The table lists surface energy, density of states near the Fermi level and mean nearest-neighbour distance for 7 films with (010) faces, calculated with PBEsol in the unnamed plane-wave code.

| crystal | crystal structure | film | surface energy (J/m²) | DOS within 0.2 eV of the Fermi level (states/eV per atom) | mean nearest-neighbour distance (Å) |
|---|---|---|---|---|---|
| TaV2MoC4(010) | C2/m | 7.5 Å | 3.304 | 0.6 | 2.046 |
| CoCuSi2(010) | Pmc2_1 | 16.9 Å | 1.925 | 0.4 | 2.281 |
| Ta3CN2(010) | Cm | 4.4 Å | 3.359 | 0.8 | 2.088 |
| La5As4P(010) | Immm | 6.1 Å | 0.648 | 0.1 | 2.926 |
| Cu3AuSn4(010) | C2/m | 6.3 Å | 0.976 | 0.5 | 2.588 |
| TaNbAl6(010) | C2/m | 3.8 Å | 2.196 | 1.0 | 2.648 |
| CuAg2Sn(010) | Pm | 20.6 Å | 0.822 | 0.3 | 2.745 |

TaNbAl6(010) shows the highest density of states near the Fermi level here (1.0 states/eV per atom), while La5As4P(010) shows the lowest (0.1 states/eV per atom). A higher surface energy mostly goes with a higher density of states near the Fermi level.

One case against the tendency is TaV2MoC4(010) versus TaNbAl6(010): surface energy 3.304 J/m² against 2.196 J/m², but density of states near the Fermi level 0.6 states/eV per atom against 1.0 states/eV per atom, so the density of states near the Fermi level of TaV2MoC4(010) is lower. Mean density of states near the Fermi level: 0.8 states/eV per atom for the 3 crystals that contain tantalum, 0.3 states/eV per atom for the others.